## Distance to the site's neighbours and change in volume per atom of point defects in crystals that contain nitrogen

The table listed the distance to the site's neighbours and change in volume per atom of 8 point defects in crystals that contain nitrogen, calculated with SevenNet-l3i5 in SevenNet.

```
crystal     crystal structure                      defect  mean distance to neighbours (Å)  change in volume (%)
Nb3VC2N2                 P3m1                      25% Cl                             2.60                 4.308
AlN                 rock salt  Sr-doped, cell of 54 atoms                             2.27                 3.552
Hf2Ti2AlN3           P6_3/mmc                    5.56% As                             2.48                 2.757
Al2Ga3InN6              P-4m2                     16.7% C                             2.00                 1.685
B4AsPN2                    P1                       25% C                             1.52                 0.746
Hf6CN3                     Pm                    16.7% Zr                             2.32                 0.664
Y2CN2O2              P6_3/mmc   B-doped, cell of 42 atoms                             1.34                 0.508
Si3N4                  P6_3/m   O-doped, cell of 42 atoms                             1.81                 0.042
```

Crystals with a larger change in volume per atom tended to have a larger distance to the site's neighbours as well. Compared with Hf6CN3 with 16.7% Zr, Al2Ga3InN6 with 16.7% C had a larger change in volume per atom, 1.685 % against 0.664 %, but a smaller distance to the site's neighbours, 2.00 Å against 2.32 Å, contrary to the tendency. The distance to the site's neighbours ranged from 1.34 Å for B-doped Y2CN2O2 to 2.60 Å for Nb3VC2N2 with 25% Cl.